**Calculated elastic constant C12 and Debye temperature of crystals of space group I-4m2**

Using UPET 0.3.1 with PET-MAD-S 1.6, we computed the elastic constant C12 and Debye temperature for a set of 8 crystals of space group I-4m2, listed in the table that follows.

<table>
<tr><th>crystal</th><th>C12 (GPa)</th><th>elastic Debye temperature (K)</th></tr>
<tr><td>In2CuPS2</td><td>34.14</td><td>280.9</td></tr>
<tr><td>In2CuBiSe2</td><td>29.79</td><td>187.1</td></tr>
<tr><td>Ti4CN2</td><td>91.68</td><td>790.9</td></tr>
<tr><td>In2CuAsS2</td><td>31.94</td><td>263.8</td></tr>
<tr><td>Hf4CN2</td><td>74.81</td><td>459.3</td></tr>
<tr><td>In2CuSbS2</td><td>33.84</td><td>226.1</td></tr>
<tr><td>Mg3Hg2Se5</td><td>27.82</td><td>194.3</td></tr>
<tr><td>Si5Sn</td><td>33.44</td><td>442.6</td></tr>
</table>

Sorting the table by Debye temperature shows that the elastic constant C12 mostly increases along with it, in the sense that a higher Debye temperature tends to go with a higher elastic constant C12. An exception to this trend shows up with In2CuAsS2 and In2CuSbS2. Although In2CuAsS2 has the higher Debye temperature of the two (263.8 K against 226.1 K), its elastic constant C12 is lower, at 31.94 GPa against 33.84 GPa. For the 4 entries that contain indium, the mean Debye temperature comes to 239.5 K, while the remaining crystals average 471.8 K. Ti4CN2 stands out with the highest Debye temperature in the table (790.9 K), and In2CuBiSe2 has the lowest Debye temperature (187.1 K). In the series In2CuPS2 280.9 K, In2CuAsS2 263.8 K, In2CuSbS2 226.1 K, only one element changes, moving down its group, and the Debye temperature falls at every step.